This record gives calculated formation energy, density and volume per atom for 7 crystals that contain hafnium. The calculations were run in VASP 6.6.1 with rev-vdW-DF2.

| crystal | formation energy (eV/atom) | density (g/cm³) | volume per atom (Å³) |
|---|---|---|---|
| HfPt2SnTe8 (P2/m) | -0.35 | 8.339 | 28.3 |
| HfPtTe4 (P2/m) | -0.48 | 8.634 | 28.3 |
| HfSn2Se3S3 (Cm) | -0.75 | 5.620 | 24.6 |
| HfTiVTe2S4 (Cm) | -1.09 | 5.466 | 22.3 |
| Hf2TeSe2S (P3m1) | -1.12 | 7.395 | 25.2 |
| ZrHfNbSe6 (P3m1) | -1.16 | 6.494 | 23.8 |
| Zr2HfTiSe8 (P2/m) | -1.30 | 5.970 | 24.1 |

Averaged over the 3 crystals that contain sulfur, the volume per atom was 24.0 Å³. For the rest it was 26.1 Å³. In most cases, the crystals with the higher density also showed the larger volume per atom. ZrHfNbSe6 and HfSn2Se3S3 went against this trend. ZrHfNbSe6 had the higher density of the two (6.494 g/cm³ against 5.620 g/cm³), yet its volume per atom was smaller: 23.8 Å³ against 24.6 Å³. Density is the mean atomic mass divided by the volume per atom. When the mass was expressed in u and the volume in Å³, multiplying by 1.6605 gave g/cm³.